# Results for crystals that contain germanium: density and mean nearest-neighbour distance

Below are density and mean nearest-neighbour distance for 18 crystals that contain germanium. These are calculated values, obtained with PBE in CP2K. Mean atomic masses are given from the formula and are not calculation results.

| crystal | structure | mean atomic mass (u) | density (g/cm³) | mean nearest-neighbour distance (Å) |
|---|---|---|---|---|
| W3GePb5 | Fmm2 | 184 | 13.6 | 2.8320 |
| PtGe | Pnma | 134 | 13.1 | 2.5149 |
| PdWGe | P-62m | 121 | 12.9 | 2.5044 |
| Pt4Si3Ge | Cmc2_1 | 117 | 12.3 | 2.4512 |
| ReGe2 | I4/mmm | 110 | 11.9 | 2.7096 |
| W2MoSi3Ge3 | C2 | 85 | 9.7 | 2.6236 |
| ZrCo5RuGe6 | Cmm2 | 71 | 8.5 | 2.4689 |
| V2GeO | Cmmm | 48 | 6.2 | 2.1405 |
| Si3Ge3Pb2C2 | R3m | 74 | 6.0 | 2.2141 |
| GeTe | R3m | 100 | 5.8 | 2.8598 |
| NaTaGeO5 | C2/c | 45 | 5.6 | 1.8930 |
| CaZnGe2O6 | P4/mmm | 35 | 5.4 | 2.0318 |
| Li2MgGe2Pb | R3m | 65 | 4.6 | 2.7457 |
| CaNiGeH | P4/nmm | 43 | 4.6 | 2.3401 |
| ZnGeAsP | I2_12_12_1 | 61 | 4.6 | 2.4134 |
| Si4GeSn3 | Pm | 68 | 4.2 | 2.5017 |
| Si2Ge | I-4m2 | 43 | 3.3 | 2.4005 |
| WSiGe2O8 | P3 | 40 | 3.3 | 1.7189 |

The mean atomic mass and the density tend to increase together in this table. The tendency does not hold for Si4GeSn3 and NaTaGeO5. Here Si4GeSn3 has the higher mean atomic mass, 68 u against 45 u, but a lower density, 4.2 g/cm³ against 5.6 g/cm³.

Density equals mean atomic mass over volume per atom. For Si4GeSn3 the mass is larger, but the volume per atom is also larger: 26.640 Å³ compared with 13.229 Å³ for NaTaGeO5. The volume wins, so Si4GeSn3 is less dense. Another case is GeTe compared with ZrCo5RuGe6. GeTe has the higher mean atomic mass of the two, 100 u, while ZrCo5RuGe6 has 71 u. However, the density of GeTe is 5.8 g/cm³, which is lower than the value for ZrCo5RuGe6, 8.5 g/cm³. The volume per atom of GeTe is 28.453 Å³, against 13.872 Å³ for ZrCo5RuGe6. This explains why GeTe is less dense despite its heavier atoms. Density is mean atomic mass over volume per atom.